### Films with (010) faces that contain vanadium: calculated density of states near the Fermi level and work function

This table gives the density of states near the Fermi level and work function for 14 films with (010) faces that contain vanadium. The values come from calculations with PBE, done in VASP 6.6.1.

```
crystal,crystal structure,film,DOS within 0.2 eV of the Fermi level (states/eV per atom),work function (eV)
TiV3O8(010),Immm,9.7 Å,0.303,5.631
HfTa2V2C5(010),Imm2,4.4 Å,0.453,3.419
Ta2NbV2C5(010),Immm,4.4 Å,0.459,3.515
TaVO4(010),Cmmm,13.5 Å,0.541,4.802
VBiN2F2(010),Cmmm,11.3 Å,0.561,4.910
VMoGe4(010),P2_1/m,6.9 Å,0.751,4.492
VSn2(010),Fddd,4.7 Å,0.963,4.070
TiVCo2Si2(010),P2_1/m,7.3 Å,1.192,4.540
VPt2(010),Immm,9.5 Å,1.198,4.780
HfVSi4(010),Amm2,3.6 Å,1.243,4.529
Nb3V2W(010),–,"14 Å, W at the surface",1.247,4.663
VNi4Mo(010),–,"7 Å, Mo at the surface",1.370,4.557
NbV(010),–,"14 Å, V at the surface",1.448,4.457
TiNb3V2(010),–,"14 Å, Ti at the surface",1.548,4.554
```

- The data give no clear trend between the density of states near the Fermi level and the work function.
- Of all crystals in the table, TiV3O8(010) has the largest work function, at 5.631 eV. The smallest work function belongs to HfTa2V2C5(010), at 3.419 eV.
- If only the 3 crystals that contain tantalum are counted, the mean work function is 3.912 eV. The other crystals give a mean of 4.653 eV.